Table of density, elastic constant C33 and elastic constant C12 across crystals that contain oxygen

This memo covers 10 crystals that contain oxygen. Their density, elastic constant C33 and elastic constant C12 come from SevenNet-0 calculations run in SevenNet 0.13.0 and are given in the table that follows.

| crystal | density (g/cm³) | C33 (GPa) | C12 (GPa) |
|---|---|---|---|
| Ba4CaO5 (I4/mmm) | 5.4 | 87.74 | 42 |
| Cd5S4O (I-4m2) | 4.8 | 64.12 | 40 |
| LuYV2O8 (I-4) | 5.7 | 203.23 | 115 |
| NiAs2O6 (P-31m) | 5.5 | 169.53 | 139 |
| Bi2O3 (P-3m1) | 9.9 | 135.62 | 106 |
| LiZn5O3F5 (R3m) | 4.7 | 141.88 | 79 |
| BaCaZrTiO6 (P4mm) | 4.8 | 67.06 | 93 |
| MgZn4O5 (I-4m2) | 4.9 | 147.47 | 67 |
| Hf2CO (P-3m1) | 13.0 | 282.91 | 145 |
| Na2AgSbO4 (P-6m2) | 4.5 | 47.60 | 180 |

The density spans a range from 4.5 g/cm³ for Na2AgSbO4 up to 13.0 g/cm³ for Hf2CO. In most rows, a higher elastic constant C33 is paired with a higher density. Treat this as a tendency, not a rule. A counterexample: NiAs2O6 (elastic constant C33 169.53 GPa, density 5.5 g/cm³) and Bi2O3 (elastic constant C33 135.62 GPa, density 9.9 g/cm³). The elastic constant C33 of NiAs2O6 is higher, yet its density is lower. A second exception is LiZn5O3F5, which has a higher elastic constant C33 than Ba4CaO5 (141.88 GPa against 87.74 GPa), yet its density is lower than that of Ba4CaO5 (4.7 g/cm³ against 5.4 g/cm³).